We list 9 crystals that contain phosphorus in the table below. Each row shows the mean nearest-neighbour distance and Fermi velocity of one crystal. These values were computed with PBEsol in GPAW 26.7.0.

```
crystal,structure,mean nearest-neighbour distance (Å),mean Fermi velocity (×10⁵ m/s)
Fe2PBr,R-3m,2.330,1.4
CrFeP2,P-3m1,2.261,2.3
Mn2PI,P3m1,2.399,2.3
MoP,rock salt,2.452,3.8
Co2GeP,P-6m2,2.301,5.1
AlSbAsP,Pmm2,2.519,6.4
Hf2PC,R-3m,2.397,7.0
NbP2,I4/mmm,2.649,8.3
GaP,P4/mmm,2.742,11.7
```

Where the mean nearest-neighbour distance is larger, the Fermi velocity is usually higher too. Mn2PI and Co2GeP form an exception. Mn2PI has the larger mean nearest-neighbour distance of the two, with 2.399 Å against 2.301 Å. Its Fermi velocity, however, is lower, with 2.3 ×10⁵ m/s against 5.1 ×10⁵ m/s.